Calculated values (PBEsol, the unnamed code) of the ionisation energy, band gap, mean nearest-neighbour distance and surface energy are listed for 13 films with (100) faces.

```
crystal          crystal structure    film  ionisation energy (eV)  band gap (eV)  mean nearest-neighbour distance (Å)  surface energy (J/m²)
WO3(100)                    P4/ncc   5.2 Å                    8.35            2.7                                1.760                   0.87
SrCl2(100)                    Pnnm  16.5 Å                    7.53            5.0                                2.837                   0.26
CaLi2SiO4(100)               I-42m   7.5 Å                    6.94            3.7                                1.785                   1.11
ZrTiO4(100)                  I-4m2   5.8 Å                    6.66            2.6                                1.892                   0.79
Sc2O3(100)                    C2/m  22.5 Å                    6.54            3.8                                2.029                   1.06
LaTaO4(100)                  I-4m2   8.0 Å                    6.00            3.5                                1.991                   0.47
AlGa2N3(100)                  Imm2   4.7 Å                    5.48            1.4                                1.845                   2.19
Zn5TeSe4(100)                I-4m2   8.1 Å                    5.35            1.6                                2.416                   0.38
Ag2SiSe3(100)               Cmc2_1  18.0 Å                    5.29            0.9                                2.367                   0.11
Cu2GeS3(100)                  Imm2   9.4 Å                    5.18            0.3                                2.216                   0.42
In2CuAsSe2(100)              I-4m2   8.4 Å                    4.74            0.3                                2.492                   0.46
Sr2MgB2O6(100)                C2/m   7.9 Å                    4.46            3.4                                1.652                   0.97
Ca4Bi2O(100)                I4/mmm   4.7 Å                    3.30            0.7                                2.635                   0.73
```

The ionisation energy is highest for WO3(100) (8.35 eV) and lowest for Ca4Bi2O(100) (3.30 eV). Crystals with a higher ionisation energy mostly have a larger band gap as well. This does not hold for WO3(100) and Sc2O3(100). The ionisation energy of WO3(100), 8.35 eV, exceeds the 6.54 eV of Sc2O3(100), but the band gap of WO3(100) is smaller: 2.7 eV against 3.8 eV. Likewise, AlGa2N3(100) has a higher ionisation energy than Sr2MgB2O6(100) (5.48 eV compared with 4.46 eV), whereas its band gap is smaller (1.4 eV compared with 3.4 eV).